# Minimum direct gaps for a set of crystals that contain chlorine

We calculated the minimum direct gaps for 11 crystals that contain chlorine and collected the results in the table below. The method was r2SCAN, and the program was GPAW 26.7.0. As a first step, done beforehand, the crystal structures had been relaxed with PBEsol. The mean atomic mass in the table was not a result of the calculations. It followed directly from the chemical formula.

```
crystal              minimum direct gap (eV)  mean atomic mass (u)
CsKGe2Cl6 (P4/mmm)                      0.73                  53.0
LiAuCl2 (P4/mmm)                        1.15                  68.7
Cs2SnPbCl6 (P4/mmm)                     1.37                  80.4
TlPbI2Cl (P4/mmm)                       1.39                 140.2
Ag2SnCl6 (Fm-3m)                        2.17                  60.8
KInBrCl (P4mm)                          3.28                  67.3
NaTlCl2 (P4/mmm)                        3.79                  74.6
CsLaCl4 (R-3m)                          4.86                  68.9
CsLuCl4 (R-3m)                          5.46                  74.9
KClO3 (R3m)                             5.48                  24.5
CsCl (CsCl type)                        5.85                  84.2
```

Of all the crystals, CsCl had the largest minimum direct gap (5.85 eV), while CsKGe2Cl6 had the smallest (0.73 eV). In this set of crystals, the mean atomic mass told us little about the minimum direct gap. We saw no clear pattern between them.